**Computed formation energy and band gap of crystals that contain strontium**

Listed here are 14 crystals that contain strontium with their formation energy and band gap. These are calculated values, obtained with PBEsol in VASP, not measurements. Unlike the other columns, the mean atomic mass was not calculated but simply taken from the formula.

```
crystal               mean atomic mass (u)  formation energy (eV/atom)  band gap (eV)
Sr2SiO4 (I4/mmm)                     38.19                     -2.9670           4.10
SrEuTi2O6 (Fm-3m)                    43.13                     -3.2938           0.00
Sr2VSbO6 (Amm2)                      44.39                     -2.3674           0.00
SrSc2HfO6 (Pmc2_1)                   45.20                     -3.4721           3.78
BaSrO4 (Amm2)                        48.16                     -1.9089           2.33
SrVP2 (I4/mmm)                       50.13                     -0.7930           0.00
Sr3Fe2Br2O5 (I4/mmm)                 51.20                     -2.1568           0.00
SrO (rock salt)                      51.81                     -2.8314           3.15
Sr2CuBiO6 (Fm-3m)                    54.38                     -1.6616           0.00
Sr2PtSeO6 (C2/m)                     54.53                     -1.6500           2.00
Cs2SrSiO4 (P-3m1)                    55.69                     -1.5190           0.00
BaSrCa2Sn2 (Pmn2_1)                  90.42                     -0.7156           0.24
BaSr2Ca3Hg4 (Pm)                    123.52                     -0.4785           0.00
SrHfBi6 (P4/mmm)                    190.00                     -0.1931           0.00
```

Broadly, the formation energy follows the mean atomic mass: a higher mean atomic mass mostly goes with a higher formation energy. One exception is SrO. Its mean atomic mass is higher than that of BaSrO4 (51.81 u against 48.16 u), yet its formation energy is lower (-2.8314 eV/atom against -1.9089 eV/atom). Another case that does not follow the tendency involves Sr2CuBiO6 and SrVP2. With 54.38 u, the mean atomic mass of Sr2CuBiO6 is higher than the 50.13 u of SrVP2, while the formation energy of Sr2CuBiO6 is lower, -1.6616 eV/atom against -0.7930 eV/atom. Of the crystals listed, 10 contain oxygen. Their mean formation energy is -2.3828 eV/atom, while that of the others is -0.5451 eV/atom. Of the crystals listed, SrHfBi6 has the highest formation energy, at -0.1931 eV/atom, and SrSc2HfO6 has the lowest formation energy, at -3.4721 eV/atom. Not all crystals in this list are known to be makeable, and calculations like these cannot settle that. Some exist only on paper.